**Transverse speed of sound, density, Poisson's ratio and Young's modulus of crystals of space group Pm-3m that contain tellurium**

The table lists the transverse speed of sound, density, Poisson's ratio and Young's modulus of 9 crystals of space group Pm-3m that contain tellurium. All values were calculated with PBE in VASP.

```
crystal   transverse speed of sound (km/s)  density (g/cm³)  Poisson's ratio  Young's modulus (GPa)
K8Te3Se                              1.721              2.4           0.2777                     18
Te                                   1.345              6.5           0.3923                     33
Ba4TeSe3                             2.015              4.9           0.2542                     50
Pb4Te3S                              1.797              7.7           0.2470                     62
SnPb3Te4                             1.824              7.5           0.2436                     62
Sn3PbTe4                             2.000              6.7           0.2335                     66
Pb4TeS3                              1.923              7.4           0.2574                     69
Ge4Te3S                              2.707              5.7           0.1777                     99
Ge4TeS3                              3.039              4.8           0.1974                    106
```

Crystals with a higher Poisson's ratio mostly have a lower transverse speed of sound. Ba4TeSe3 is an exception. Its Poisson's ratio is higher than that of SnPb3Te4 (0.2542 against 0.2436). But its transverse speed of sound is higher: 2.015 km/s against 1.824 km/s. The largest value of the Poisson's ratio is 0.3923, for Te. The smallest is 0.1777, for Ge4Te3S.